Calculated work function, surface energy and density of states near the Fermi level of films with (11-20) faces that contain ruthenium

Calculations with PBEsol in SIESTA gave the work function, surface energy and density of states near the Fermi level of 6 films with (11-20) faces that contain ruthenium. The table shows the results.

```
crystal	crystal structure	film	work function (eV)	surface energy (J/m²)	DOS within 0.2 eV of the Fermi level (states/eV per atom)
TiTaAl2Ru4(11-20)	R-3m	10.7 Å	4.446	2.9	0.4
CoCu2Ru(11-20)	P3m1	5.1 Å	4.326	2.8	1.0
TaRu(11-20)	R-3m	4.4 Å	3.787	2.8	1.1
CoRu(11-20)	R-3m	6.5 Å	4.278	3.2	1.4
Co2RhRu2(11-20)	R3m	5.2 Å	4.386	3.1	1.6
RhRu(11-20)	WC type	5.4 Å	4.406	3.5	1.8
```

The density of states near the Fermi level tends to follow the surface energy. When the surface energy is higher, the density of states near the Fermi level is mostly higher. An exception is TiTaAl2Ru4(11-20). Its surface energy of 2.9 J/m² is higher than the 2.8 J/m² of TaRu(11-20). Its density of states near the Fermi level of 0.4 states/eV per atom is lower than the 1.1 states/eV per atom of TaRu(11-20).